Computed electron affinity, ionisation energy and minimum direct gap across films that contain tellurium

For this exercise we computed the electron affinity, ionisation energy and minimum direct gap of 16 films that contain tellurium with PW91, using GPAW 26.7.0, and collected the results in the following table. The structures entering these calculations come from an earlier relaxation with PBE.

| crystal | crystal structure | film | electron affinity (eV) | ionisation energy (eV) | minimum direct gap (eV) |
|---|---|---|---|---|---|
| MgTe(10-10) | wurtzite | 16.0 Å | 3.475 | 5.87 | 2.392 |
| MgZnTe2(11-20) | P3m1 | 11.2 Å | 3.574 | 5.59 | 2.015 |
| ZnCd3Te2Se2(010) | Cm | 4.4 Å | 3.391 | 5.58 | 2.188 |
| Zn2TeSe(11-20) | R3m | 8.4 Å | 3.855 | 5.51 | 1.653 |
| MgZnCd2Te4(010) | Cm | 11.5 Å | 3.846 | 5.42 | 1.570 |
| ZnCd2Te3(11-20) | P3m1 | 9.2 Å | 3.924 | 5.36 | 1.435 |
| CdTe(10-10) | wurtzite | 16.1 Å | 4.266 | 5.36 | 1.093 |
| ZnTe(10-10) | wurtzite | 15.1 Å | 3.819 | 5.25 | 1.432 |
| PdPtTe2(11-20) | R3m | 4.0 Å | 4.993 | 5.23 | 0.355 |
| K6Au6Ge3Te4Se8(010) | – | 10 Å, Te at the surface | 3.676 | 4.98 | 1.327 |
| Sb4Te3S3(010) | C2/m | 8.2 Å | 3.673 | 4.93 | 1.349 |
| PbTe(110) | rock salt | 18.6 Å | 4.041 | 4.83 | 0.849 |
| Ge2SnTe2S(010) | Cm | 8.4 Å | 4.001 | 4.80 | 1.005 |
| Sc2GeTe2Se2(100) | Imm2 | 8.5 Å | 4.128 | 4.69 | 0.648 |
| GeSn2Te2Se(010) | P2_1/m | 4.3 Å | 3.688 | 4.60 | 1.008 |
| Pb3TeSe2(100) | Immm | 4.5 Å | 3.319 | 4.52 | 1.270 |

As for the minimum direct gap, the two ends of the range are marked by MgTe(10-10) with 2.392 eV and by PdPtTe2(11-20) with 0.355 eV. On the whole, the minimum direct gap rises along with the ionisation energy: where the ionisation energy is higher, the minimum direct gap is usually larger too. Contrary to this tendency, PdPtTe2(11-20) has a higher ionisation energy than Pb3TeSe2(100) (5.23 eV against 4.52 eV), while its minimum direct gap is smaller (0.355 eV against 1.270 eV). A further exception is CdTe(10-10). Its ionisation energy of 5.36 eV is higher than that of Sb4Te3S3(010), which has 4.93 eV, but its minimum direct gap is smaller, at 1.093 eV compared with 1.349 eV. Averaged over the 3 crystals that contain magnesium, the minimum direct gap comes to 1.992 eV, compared with 1.201 eV for the rest of the table. In ionisation energy, ZnTe(10-10) and PdPtTe2(11-20) hardly differ (5.25 eV against 5.23 eV). In minimum direct gap, however, they do: 1.432 eV for ZnTe(10-10), 0.355 eV for PdPtTe2(11-20).